## Ionisation energy, surface energy, minimum direct gap and mean nearest-neighbour distance for a set of films that contain gallium

For 9 films that contain gallium, the table gives the ionisation energy, surface energy, minimum direct gap and mean nearest-neighbour distance as calculated with r2SCAN. The calculations were run in GPAW.

```
crystal,crystal structure,film,ionisation energy (eV),surface energy (J/m²),minimum direct gap (eV),mean nearest-neighbour distance (Å)
Ga2AsP(11-20),R3m,8.0 Å,5.4,0.78,2.0,2.371
GaAs(110),zinc blende,10.0 Å,5.2,0.72,1.5,2.443
Ga3AlAs4(11-20),P3m1,6.0 Å,5.6,0.71,1.2,2.435
AlGa2As3(010),Imm2,18.1 Å,5.4,0.71,1.7,2.446
Al2GaAs3(11-20),P3m1,4.0 Å,5.8,0.65,2.3,2.389
AlGaS3(010),Cc,12.8 Å,6.7,0.56,2.5,2.233
Ga2GeS(110),I-42d,4.0 Å,5.4,0.52,1.8,2.367
GaInAs2(11-20),R3m,4.2 Å,5.4,0.48,2.1,2.454
GaIn2Sb2As(11-20),P3m1,8.8 Å,4.9,0.47,1.1,2.640
```

Looking down the columns, the crystals with the higher ionisation energy usually also have the larger minimum direct gap. Ga3AlAs4(11-20) and Ga2AsP(11-20) go against this. The ionisation energy of Ga3AlAs4(11-20) is higher (5.6 eV against 5.4 eV), but its minimum direct gap is smaller than that of Ga2AsP(11-20) (1.2 eV against 2.0 eV). The 4 crystals that contain aluminium have a mean ionisation energy of 5.9 eV, the others one of 5.3 eV.